### Calculated Young's modulus, volume per atom, density and effective hole mass of crystals of space group Cm that contain selenium

The following values of Young's modulus, volume per atom, density and effective hole mass for 6 crystals of space group Cm that contain selenium are calculated, not measured. The calculations used PBEsol as implemented in Quantum ESPRESSO.

```
crystal     Young's modulus (GPa)  volume per atom (Å³)  density (g/cm³)  hole mass (mₑ)
Al2Se2S                     49.81                  23.4             3.46            0.80
Mg2TeSe                     33.90                  29.6             3.58            0.54
MgCd3Se2S2                  44.32                  25.9             4.68            0.27
Ga2Se2S                     52.99                  23.2             4.71            0.75
MgCd2Te2Se                  37.01                  31.7             5.09            0.23
ZnCd3Se4                    46.28                  26.7             5.59            0.17
```

The effective hole mass and the density tend to move in opposite directions across the table. Compare Ga2Se2S and Mg2TeSe: the density is higher for Ga2Se2S (4.71 g/cm³ as opposed to 3.58 g/cm³), yet the effective hole mass of Ga2Se2S is larger, at 0.75 mₑ against 0.54 mₑ. The 3 crystals that contain cadmium have a mean effective hole mass of 0.22 mₑ. For the remainder the mean is 0.70 mₑ.